**A look at crystals of space group Fmm2 that contain sulfur through their lattice parameter a, lattice parameter b and minimum optical phonon frequency**

Using the unnamed code and the PBEsol method, we computed the lattice parameter a, lattice parameter b and minimum optical phonon frequency for 12 crystals of space group Fmm2 that contain sulfur, and the table gathers them in one place.

\begin{tabular}{lrrr}
\hline
crystal & a (Å) & b (Å) & min. optical phonon at Γ (cm⁻¹) \\
\hline
Cs2Pt3Se2S2 & 6.5063 & 11.0893 & 45.81 \\
Pb2Se3S & 7.6560 & 8.9065 & -51.08 \\
Sn2Se3S & 7.3426 & 8.8417 & -69.67 \\
Ge2Se3S & 6.9111 & 8.5445 & -82.69 \\
Si2Se3S & 6.3890 & 8.2882 & -177.18 \\
Ag2HgGeSe2S2 & 8.0115 & 8.2559 & 16.63 \\
CdAg2GeSe2S2 & 7.9785 & 8.2079 & 27.73 \\
MgAg2GeSe2S2 & 7.9452 & 8.1440 & 37.32 \\
ZnAg2GeSe2S2 & 7.6043 & 7.8826 & 36.81 \\
CdCu2SiSe2S2 & 7.8167 & 7.8541 & 48.43 \\
MgCu2SiSe2S2 & 7.7913 & 7.8051 & 59.57 \\
TiZnCu2Se2S2 & 7.7008 & 7.7024 & 56.39 \\
\hline
\end{tabular}

No crystal here exceeds MgCu2SiSe2S2 in minimum optical phonon frequency, which reaches 59.57 cm⁻¹, and none falls below Si2Se3S, at -177.18 cm⁻¹. There is a general tendency in the table for a larger lattice parameter b to go along with a lower minimum optical phonon frequency. One exception is Cs2Pt3Se2S2. Its lattice parameter b of 11.0893 Å is larger than the 8.2882 Å of Si2Se3S, but its minimum optical phonon frequency, at 45.81 cm⁻¹, is higher than that of Si2Se3S, at -177.18 cm⁻¹. A further exception appears with Pb2Se3S and Ge2Se3S. The lattice parameter b of Pb2Se3S is larger, at 8.9065 Å compared with 8.5445 Å for Ge2Se3S, but its minimum optical phonon frequency, -51.08 cm⁻¹, is higher than that of Ge2Se3S, which is -82.69 cm⁻¹. On average, the minimum optical phonon frequency is 54.80 cm⁻¹ for the 3 crystals that contain copper and -24.04 cm⁻¹ for the remaining ones. If any phonon frequency in the table is negative, the structure has an imaginary mode. That is enough to say that the crystal is not stable in this form.